**Minimum optical phonon frequency, Young's modulus and elastic constant C33 of crystals that contain cadmium**

Each row is one of 10 crystals that contain cadmium. The columns give the minimum optical phonon frequency, Young's modulus and elastic constant C33. These are calculated values (PET-OMat-S, UPET 0.3.1).

| crystal | structure | min. optical phonon at Γ (cm⁻¹) | Young's modulus (GPa) | C33 (GPa) |
|---|---|---|---|---|
| CdFe6Si | R-3m | 106.0 | 99.17 | 166 |
| Cd6SnSe7 | I4/mmm | 25.7 | 70.83 | 99 |
| GaCd4Ni5 | P4/m | 52.9 | 68.83 | 152 |
| Cd3CoAgAu3 | P4mm | 59.7 | 67.98 | 119 |
| Cd3HgSeS3 | P3m1 | 26.2 | 44.70 | 82 |
| Zn4Cd4Te7Se | P3m1 | 27.7 | 44.22 | 76 |
| CdSnSbP | R3m | 41.9 | 43.79 | 61 |
| Cd2HgSe2S | I-4m2 | 27.1 | 41.63 | 57 |
| CdPbTe2 | R-3m | 30.6 | 39.95 | 60 |
| MgCd3Hg3Te7 | R3m | 14.4 | 34.99 | 58 |

Crystals with a higher elastic constant C33 tend to have a higher Young's modulus as well. Take GaCd4Ni5 and Cd6SnSe7. The elastic constant C33 of GaCd4Ni5 is higher (152 GPa vs. 99 GPa), but its Young's modulus is lower (68.83 GPa vs. 70.83 GPa). This goes against the trend. The Young's modulus is highest for CdFe6Si (99.17 GPa) and lowest for MgCd3Hg3Te7 (34.99 GPa).